## Calculated formation energy and volume per atom of crystals of four elements

Listed below are 16 crystals of four elements together with their formation energy and volume per atom, as calculated in the unnamed plane-wave code at the HSE06 level. Bear in mind that the mean atomic mass is a property of the formula alone and not an output of the calculations.

```
crystal             formation energy (eV/atom)  mean atomic mass (u)  volume per atom (Å³)
CaCuAuSn2 (P2/m)                       −0.4160                 107.6                  23.1
Ag2HgSnSe4 (I-42m)                     −0.3370                 106.4                  28.3
CdCu2GeTe4 (I-42m)                     −0.3048                 102.8                  28.9
AlIn3Sb3N (P3m1)                        0.1201                  93.8                  28.3
AlCd2AgSe4 (I-42m)                     −0.7691                  84.4                  26.9
InAgSeS (P3m1)                         −0.4471                  83.4                  21.4
ZrZnCu2Se4 (I-4)                       −0.8089                  74.9                  23.6
Cd2Ag3BiO6 (C2/m)                      −0.6598                  71.1                  15.8
Ba2LaTaO6 (R-3)                        −3.1927                  69.1                  16.1
FeCu3Se2S2 (Cmm2)                      −0.2959                  58.6                  20.8
Ba2ZrSnO6 (P4/mmm)                     −2.8449                  58.1                  14.4
Ga2Cu2SeS3 (C2)                        −0.7072                  55.2                  19.7
Ti2V2SiGe (P4mm)                       −0.7405                  49.7                  14.5
Ba2AlGa3O8 (P3)                        −2.5099                  45.6                  15.7
Mg2GeSnO6 (R3)                         −2.1535                  33.6                  10.4
TiCrSiC3 (P3m1)                         0.1231                  27.3                  11.5
```

The volume per atom ranges from 10.4 Å³ for Mg2GeSnO6 up to 28.9 Å³ for CdCu2GeTe4. The mean atomic mass and the volume per atom tend to rise together: a higher mean atomic mass mostly goes with a larger volume per atom. The trend does not hold for CaCuAuSn2 and AlIn3Sb3N. Although the mean atomic mass of CaCuAuSn2 is higher (107.6 u against 93.8 u), its volume per atom of 23.1 Å³ is smaller than the 28.3 Å³ of AlIn3Sb3N. Of the crystals in the table, 5 contain oxygen. Their volume per atom averages 14.5 Å³, against 22.5 Å³ for the others.